**Calculated Young's modulus and density of crystals of space group P6_222**

Using PET-OMAD-S as implemented in UPET 0.3.1, the Young's modulus and density of 11 crystals of space group P6_222 were calculated. The results are shown below.

```
crystal  Young's modulus (GPa)  density (g/cm³)
MoPb2                   104.35             13.0
WPb2                    104.75             15.2
SrPt2Si                 117.90             10.6
WSn2                    178.44             12.2
MoSn2                   178.49              9.7
NbGe2                   249.54              8.3
TaSi2                   308.57              9.2
MoSi2                   327.63              6.4
VSi2                    327.99              4.8
WSi2                    336.89             10.0
CrSi2                   345.33              5.2
```

Crystals with a higher Young's modulus mostly have a lower density. WSi2 goes against this trend. Its Young's modulus is higher than that of NbGe2, 336.89 GPa against 249.54 GPa. Yet its density is higher, 10.0 g/cm³ against 8.3 g/cm³.